Calculations with PBEsol in the unnamed plane-wave code gave the lattice parameter c and birefringence of 9 crystals of space group I4_1/a, which the table reports.

| crystal | c (Å) | birefringence, extraordinary less ordinary index |
|---|---|---|
| BaWO4 | 12.5543 | 0.00 |
| LaNbO4 | 11.4981 | -0.05 |
| NbBiO4 | 11.2619 | -0.14 |
| YVO4 | 11.1311 | -0.10 |
| LuSbO4 | 10.8758 | -0.05 |
| ScVO4 | 10.5478 | -0.17 |
| HfGeO4 | 10.4823 | -0.07 |
| ScNbO4 | 10.4044 | -0.13 |
| HfTiO4 | 10.3681 | -0.19 |

BaWO4 shows the highest birefringence in the table, 0.00. The lowest birefringence, -0.19, belongs to HfTiO4. In most cases, a higher birefringence goes with a larger lattice parameter c. HfGeO4 and NbBiO4 depart from this tendency. The birefringence of HfGeO4 is higher (-0.07 against -0.14), but its lattice parameter c is smaller (10.4823 Å against 11.2619 Å). A further exception concerns ScNbO4 and ScVO4: ScNbO4 has the higher birefringence (-0.13 against -0.17), yet its lattice parameter c is smaller (10.4044 Å against 10.5478 Å).